**Net spin moments per atom for crystals of three elements**

This memo covers 18 crystals of three elements. Their net spin moments per atom were calculated with Quantum ESPRESSO using LDA, and the results are tabulated below. The crystal structures were relaxed beforehand with PBEsol. The mean atomic mass is derived from the formula, not from the calculations.

\begin{tabular}{lrrr}
\hline
crystal & structure & mean atomic mass (u) & net moment per atom (μB) \\
\hline
Fe3Co2Ni & P4/mmm & 57 & 2.03 \\
Fe2NiPt & I4/mmm & 91 & 1.58 \\
Fe2NiPt & R-3m & 91 & 1.58 \\
Fe3Co4Ni5 & P4/mmm & 58 & 1.43 \\
AlFe2O4 & spinel & 29 & 1.29 \\
MnFeNi6 & P4/mmm & 58 & 1.18 \\
GeFe2O4 & spinel & 35 & 1.14 \\
Mn3InC & Pm-3m & 58 & 0.84 \\
Li2FeO2 & P-3m1 & 20 & 0.80 \\
CdCoO2 & P3m1 & 51 & 0.76 \\
KCoF3 & cubic perovskite & 31 & 0.60 \\
CrBe2Co & Heusler & 32 & 0.54 \\
InFe3O6 & R3 & 38 & 0.49 \\
KCr3O8 & C2/m & 27 & 0.25 \\
VWO4 & Pnc2 & 50 & 0.19 \\
Co7W3Mo3 & R3m & 96 & 0.11 \\
MnAlRu2 & Heusler & 71 & 0.00 \\
Rb2MnF4 & I4/mmm & 43 & 0.00 \\
\hline
\end{tabular}

Comparing mean atomic mass with net spin moment per atom across the table shows no obvious pattern.